Crystals of space group I4/mmm that contain iron: maximum lasting d-shell moment and maximum instantaneous d-shell moment

The maximum lasting d-shell moment and maximum instantaneous d-shell moment listed here for 9 crystals of space group I4/mmm that contain iron are calculated values (PBEsol+DMFT, w2dynamics). Before the property calculations, each structure was relaxed with r2SCAN. The DMFT results are for the paramagnetic state at 600 K. The mean atomic mass is taken from the formula, not computed.

| crystal | max. lasting moment of a d shell (μB) | max. instantaneous moment of a d shell (μB) | mean atomic mass (u) |
|---|---|---|---|
| Sc2Ga4FeGe2 | 0.24 | 1.680 | 63.32 |
| MnFe2Pt5 | 4.03 | 4.126 | 142.75 |
| Al3Fe4 | 1.56 | 2.206 | 43.48 |
| Fe2CoPt5 | 2.82 | 2.980 | 143.25 |
| Al2FeNi5 | 2.21 | 2.499 | 50.41 |
| Ba2FeF6 | 3.90 | 3.915 | 49.39 |
| FeCo4Ni4 | 2.25 | 2.599 | 58.48 |
| Fe2NiPt5 | 2.87 | 3.015 | 143.22 |
| TiGa5Fe2 | 1.74 | 2.266 | 63.52 |

The largest maximum instantaneous d-shell moment belongs to MnFe2Pt5, at 4.126 μB, and the smallest maximum instantaneous d-shell moment to Sc2Ga4FeGe2, at 1.680 μB. Every crystal holds the same rank in maximum instantaneous d-shell moment as in maximum lasting d-shell moment. Mean maximum instantaneous d-shell moment: 3.374 μB for the 3 crystals that contain platinum, 2.527 μB for the remaining ones.